**Calculated electron affinity, ionisation energy and band gap for a set of films with (100) faces**

Below are 13 films with (100) faces with their electron affinity, ionisation energy and band gap. The values were calculated with HSEsol, using VASP 6.6.1. The structures used here were relaxed beforehand with r2SCAN.

```
crystal,crystal structure,film,electron affinity (eV),ionisation energy (eV),band gap (eV)
BeO(100),P4_2/mnm,11.5 Å,0.96,8.16,7.2
LaZnSbO(100),P4/nmm,8.4 Å,2.19,3.37,1.2
YSc2InN4(100),I4/mmm,7.0 Å,2.25,4.19,1.9
Hf2N2O(100),C2/m,17.7 Å,2.61,5.60,3.0
HfTiO4(100),I-4m2,3.9 Å,3.03,8.38,5.3
MgZn3CdSe5(100),Imm2,6.1 Å,3.65,6.27,2.6
GaIn4As5(100),I-4,19.0 Å,3.79,4.97,1.2
ScIn2N3(100),Cmc2_1,16.0 Å,4.04,6.20,2.2
AlIn2As3(100),I-4m2,10.5 Å,4.06,5.42,1.4
Al4InSb4P(100),I-4,19.2 Å,4.27,5.34,1.1
HfSiSe(100),P4/nmm,7.2 Å,4.62,4.82,0.2
Ag2HgSiTe4(100),I-42m,15.7 Å,4.71,5.89,1.2
MgSb2O6(100),P4_2/mnm,9.4 Å,6.13,9.49,3.4
```

The band gap is largest for BeO(100) (7.2 eV) and smallest for HfSiSe(100) (0.2 eV). As a tendency, a higher ionisation energy goes with a larger band gap.

An exception is Al4InSb4P(100): its ionisation energy is higher than that of YSc2InN4(100) (5.34 eV against 4.19 eV), yet its band gap is smaller (1.1 eV against 1.9 eV). Split the table by whether the crystals contain oxygen: the 5 that do average 4.0 eV in band gap, the others 1.5 eV.